### Single layers that contain tellurium: band gap and mean nearest-neighbour distance

The table below lists the band gap and mean nearest-neighbour distance of 6 single layers that contain tellurium. All values were calculated with RPBE+D3 in VASP 6.6.1.

```
crystal        band gap (eV)  mean nearest-neighbour distance (Å)
SnTe2                    0.0                               2.9872
LaGaTe3                  0.0                               2.8328
InBiTe3                  0.6                               3.0362
Bi2Sb2Te3Se2S            0.7                               2.8780
BiSbTe2S                 0.9                               2.9970
Bi2Te3                   1.0                               3.1216
```

The mean nearest-neighbour distance spans a range from 2.8328 Å for LaGaTe3 up to 3.1216 Å for Bi2Te3. These are the smallest and largest values in the table. The mean nearest-neighbour distance and the band gap tend to go together here. In most cases, a crystal whose mean nearest-neighbour distance is larger also has a band gap that is larger, although there can be exceptions.

We can see an exception when we compare SnTe2 with Bi2Sb2Te3Se2S. SnTe2 has the larger mean nearest-neighbour distance (2.9872 Å against 2.8780 Å), and yet its band gap of 0.0 eV is smaller than the 0.7 eV of Bi2Sb2Te3Se2S. SnTe2 and BiSbTe2S have nearly the same mean nearest-neighbour distance, 2.9872 Å and 2.9970 Å, but their band gap differs clearly: 0.0 eV against 0.9 eV.